### Calculated maximum shift of a host atom, outward shift of the neighbours and defect formation energy for point defects in crystals that contain arsenic

We used GPAW with PBE to calculate the maximum shift of a host atom, outward shift of the neighbours and defect formation energy of 10 point defects in crystals that contain arsenic. The table shows what came out.

| crystal | crystal structure | defect | max. shift of a host atom (Å) | mean outward shift of neighbours (Å) | defect formation energy (eV) |
|---|---|---|---|---|---|
| GaAlAs2 | P3m1 | As vacancy (next to 1 Al and 3 Ga), +2.4% biaxial strain in the (0001) plane, cell of 31 atoms | 0.44 | −0.12 | 3.1 |
| AlInAs2 | P-4m2 | As vacancy, cell of 31 atoms | 0.56 | −0.12 | 3.1 |
| AlGa5As6 | C222 | As vacancy (next to 1 Al and 3 Ga), cell of 23 atoms | 0.47 | −0.17 | 3.1 |
| NaMnAs | P4/nmm | As-on-Mn antisite, cell of 24 atoms | 0.23 | 0.23 | 1.7 |
| AlGa4As5 | Cm | As vacancy (site 2 of 5), cell of 29 atoms | 0.55 | −0.24 | 3.4 |
| RuOsAs4 | P2/m | As vacancy (next to 1 As, 2 Os and 1 Ru), cell of 23 atoms | 0.29 | 0.16 | 3.3 |
| GaAs | zinc blende | Ga-on-As antisite, cell of 54 atoms | 0.01 | −0.01 | 2.6 |
| Al4AsP3 | R3m | Al-on-P antisite (site 1 of 3), cell of 32 atoms | 0.21 | 0.15 | 3.9 |
| Ga4Sb3As | Amm2 | As vacancy, cell of 31 atoms | 0.64 | 0.00 | 2.8 |
| In2AsP | R3m | As vacancy (site 1 of 2), cell of 31 atoms | 0.21 | −0.18 | 2.3 |

The Al-on-P antisite in Al4AsP3 comes out with the highest defect formation energy in the table, 3.9 eV, while the As-on-Mn antisite in NaMnAs has the lowest, 1.7 eV. In this table we could not see any clear relation between the defect formation energy and the maximum shift of a host atom. The defects are neutral, and their energies refer to atoms exchanged with the pure elements.